This record gives calculated substitution energy and maximum gap near the Fermi level for 8 boron-doped crystals that contain carbon. The calculations were run in Quantum ESPRESSO 7.5 with PBEsol.

| crystal | crystal structure | defect | substitution energy (eV) | max. gap near the Fermi level (eV) |
|---|---|---|---|---|
| SiCO4 | P2_1 | B-doped, cell of 24 atoms | -2.4 | 6.13 |
| GeC3O8 | C2 | B-doped, cell of 24 atoms | -2.7 | 4.09 |
| C | diamond | B-doped, cell of 54 atoms | 1.3 | 3.80 |
| CaCdC2O6 | R-3 | B-doped, cell of 40 atoms | -0.6 | 3.43 |
| Si5GeC6 | P3m1 | B-doped, cell of 48 atoms | 2.0 | 1.26 |
| SiC | Cmc2_1 | B-doped, +2% biaxial strain in the (11-20) plane, cell of 32 atoms | 1.9 | 1.21 |
| Si4SnC5 | P3m1 | B-doped, cell of 30 atoms | 2.5 | 1.09 |
| TiSiC2 | P3m1 | B-doped, cell of 36 atoms | 2.9 | 0.45 |

A higher substitution energy mostly went together with a smaller maximum gap near the Fermi level. The trend did not hold for B-doped SiCO4 compared with B-doped GeC3O8. Although B-doped SiCO4 had the higher substitution energy (-2.4 eV versus -2.7 eV), its maximum gap near the Fermi level (6.13 eV) was larger than that of B-doped GeC3O8 (4.09 eV). The maximum gap near the Fermi level was largest for B-doped SiCO4 (6.13 eV) and smallest for B-doped TiSiC2 (0.45 eV). The energies listed were for neutral defects, referenced to the pure elements as the source and sink of atoms.